Using UPET with PET-MAD-S 1.6, I obtained the Debye temperature and shear modulus of 9 crystals of space group P-3m1, listed in the table below.

```
crystal   elastic Debye temperature (K)  shear modulus (GPa)
GaAg9Sn2                         158.90                 14.9
CaLa3Sn2                         191.09                 20.1
CaCd2Sb2                         206.37                 21.3
CaCd2P2                          314.16                 34.8
HfTa2N3                          391.33                 99.7
Ca2NF                            417.02                 29.4
AlGaRh2                          423.41                 85.9
Ru2SiGe                          493.74                118.9
Zr4Al2CN                         539.69                 97.2
```

In general, the Debye temperature is higher where the shear modulus is higher, though not in every case. For HfTa2N3 and AlGaRh2, the trend is reversed: HfTa2N3 has the higher shear modulus of the two (99.7 GPa and 85.9 GPa), but the Debye temperature of HfTa2N3 (391.33 K) is lower than that of AlGaRh2 (423.41 K).